The entries of the following table give the ionisation energy and band gap of 13 single layers that contain oxygen, as computed with PBE in VASP.

```
crystal    ionisation energy (eV)  band gap (eV)
ZnO                          4.28            0.7
CdAsO3                       7.28            0.9
CaHgH4O4                     4.36            1.8
MnPO3                        6.73            1.4
SrBi2O4                      4.73            2.8
CaMgH4O4                     4.70            3.4
Bi4Se3O3                     5.78            0.7
H3ClO                        7.97            5.9
MgO                          4.92            2.9
CaSnO2                       3.83            1.9
CaZnH4O4                     4.36            2.8
CaCdH4O4                     4.59            2.8
CuAuCl2O4                    6.83            0.9
```

- Comparing the ionisation energy with the band gap across the table reveals no clear trend.
- Comparing ZnO with CaZnH4O4 is instructive here: their ionisation energy differs only slightly, 4.28 eV against 4.36 eV, while their band gap is clearly different, 0.7 eV against 2.8 eV.
- The two ends of the range in ionisation energy are marked by H3ClO, with 7.97 eV, and by CaSnO2, with 3.83 eV.
- Taking the 5 crystals that contain calcium as one group, their mean ionisation energy comes to 4.37 eV, against 6.07 eV for all other crystals in the table.